## Work function, density of states near the Fermi level and surface energy for a set of films that contain tungsten

The work function, density of states near the Fermi level and surface energy of 10 films that contain tungsten are listed below. They were computed with ABINIT, using PBEsol.

```
crystal       crystal structure    film  work function (eV)  DOS within 0.2 eV of the Fermi level (states/eV per atom)  surface energy (J/m²)
AlW2(001)                  Fmmm   6.5 Å                5.71                                                      1.190                   3.92
WMo(010)                   Cmme   6.7 Å                4.87                                                      0.833                   3.39
WMoSi4(100)                C2/m  12.1 Å                4.61                                                      0.448                   2.60
NbWMo(010)                 Fmm2   4.5 Å                4.58                                                      1.073                   3.00
WSi2(001)                I4/mmm   3.9 Å                4.52                                                      1.127                   2.68
WSiC2(11-20)               P3m1   4.6 Å                4.49                                                      0.424                   2.24
WSiGe(110)                 I4mm   6.9 Å                4.43                                                      0.669                   2.19
TiWSi4(110)                F222   4.0 Å                4.29                                                      0.593                   2.18
W2Mo5(100)                 C2/m   4.7 Å                4.14                                                      1.130                   3.65
TiWSi2(100)                Imm2   9.3 Å                3.99                                                      0.531                   2.37
```

The density of states near the Fermi level ranges from 0.424 states/eV per atom for WSiC2(11-20) to 1.190 states/eV per atom for AlW2(001). As a tendency, the surface energy is higher in crystals whose density of states near the Fermi level is higher. This does not hold for every pair.

WSiGe(110) does not fit the pattern when set beside WMoSi4(100). Its density of states near the Fermi level is higher (0.669 states/eV per atom against 0.448 states/eV per atom). Its surface energy is lower (2.19 J/m² against 2.60 J/m²). Compare WSi2(001) with W2Mo5(100). Their values of density of states near the Fermi level are close, at 1.127 states/eV per atom and 1.130 states/eV per atom. Their values of surface energy are not: 2.68 J/m² and 3.65 J/m².